Density, lattice parameter a, elastic constant C11 and shear modulus of crystals of space group P4/mmm that contain nitrogen

Values of density, lattice parameter a, elastic constant C11 and shear modulus for 8 crystals of space group P4/mmm that contain nitrogen. They were calculated in UPET with PET-OMat-S+D3(BJ).

| crystal | density (g/cm³) | a (Å) | C11 (GPa) | shear modulus (GPa) |
|---|---|---|---|---|
| ScInN2 | 6.49 | 3.23 | 370 | 118 |
| Al2GaInN4 | 6.20 | 3.04 | 428 | 139 |
| Sc2AlInN4 | 5.42 | 3.15 | 412 | 136 |
| ScAl2InN4 | 5.41 | 3.08 | 433 | 147 |
| Sc5InN6 | 5.10 | 3.19 | 406 | 142 |
| Sc2AlGaN4 | 4.91 | 3.06 | 454 | 155 |
| YSc2AlN4 | 4.71 | 3.23 | 377 | 143 |
| YSc5N6 | 4.66 | 3.23 | 395 | 151 |

Density ranges from 4.66 g/cm³ for YSc5N6 to 6.49 g/cm³ for ScInN2. A higher density mostly goes with a lower shear modulus in this table.

Al2GaInN4 goes against this: its density is higher than that of Sc2AlInN4 (6.20 g/cm³ against 5.42 g/cm³), yet its shear modulus is higher (139 GPa against 136 GPa). Split the table by whether the crystals contain indium. The 5 that do have a mean density of 5.72 g/cm³. The others average 4.76 g/cm³.